For 17 point defects in crystals that contain titanium, the table gives the distance to the site's neighbours, change in volume per atom and density of states near the Fermi level as calculated with PBEsol in GPAW.

| crystal | crystal structure | defect | mean distance to neighbours (Å) | change in volume (%) | DOS within 0.4 eV of the Fermi level (states/eV per atom) |
|---|---|---|---|---|---|
| HfTiN2 | P4/mmm | 25% As | 2.4993 | 30.101 | 0.548 |
| TiTa3C4 | C2/m | 25% S | 2.4869 | 11.025 | 0.404 |
| TiTa3Mo4 | Cmm2 | 25% Hf | 3.0645 | 4.348 | 1.063 |
| Ti4Ni4Si3Ge | Pm | 25% Sc | 2.7561 | 3.003 | 0.642 |
| Ti2Cu | I4/mmm | 20% Au | 2.8033 | 2.606 | 0.764 |
| Ti | hcp | 6.25% Hf | 2.9202 | 1.935 | 1.203 |
| Ba2TiTaO6 | P4/mmm | 16.7% N | 2.0196 | 1.725 | 0.002 |
| HfTi3N4 | P4/mmm | 25% C | 2.1245 | 1.548 | 0.342 |
| TiSi | Pnma | 12.5% Ge | 2.5964 | 0.926 | 0.403 |
| TiAl3 | I4/mmm | Hg-doped, cell of 36 atoms | 2.8478 | 0.894 | 0.476 |
| TiNbCo4 | F-43m | Hf-doped, cell of 24 atoms | 2.8060 | 0.793 | 1.426 |
| TiMo7 | Cmmm | 3.57% Nb | 2.7295 | 0.492 | 0.579 |
| Ti5Si3 | P6_3/mcm | 10% Nb | 2.9810 | 0.256 | 0.763 |
| HfTi3Be4Si4 | P2/m | Ta-doped, cell of 24 atoms | 2.6751 | 0.237 | 0.265 |
| TiNbAl10 | P312 | Zn-doped, cell of 36 atoms | 2.8333 | -0.162 | 0.630 |
| HfTiCN | P4/mmm | 25% V, −1% biaxial strain in the (001) plane | 2.1848 | -0.379 | 0.348 |
| Ti5Si3C | P6_3/mcm | V-doped, cell of 36 atoms | 2.5319 | -0.805 | 0.531 |

A larger distance to the site's neighbours mostly goes with a higher density of states near the Fermi level. Compared with Ti4Ni4Si3Ge with 25% Sc, Hg-doped TiAl3 has the larger distance to the site's neighbours (2.8478 Å against 2.7561 Å), yet its density of states near the Fermi level is lower, at 0.476 states/eV per atom against 0.642 states/eV per atom. Among these crystals, TiTa3Mo4 with 25% Hf has the largest distance to the site's neighbours, at 3.0645 Å, and Ba2TiTaO6 with 16.7% N the smallest distance to the site's neighbours, at 2.0196 Å.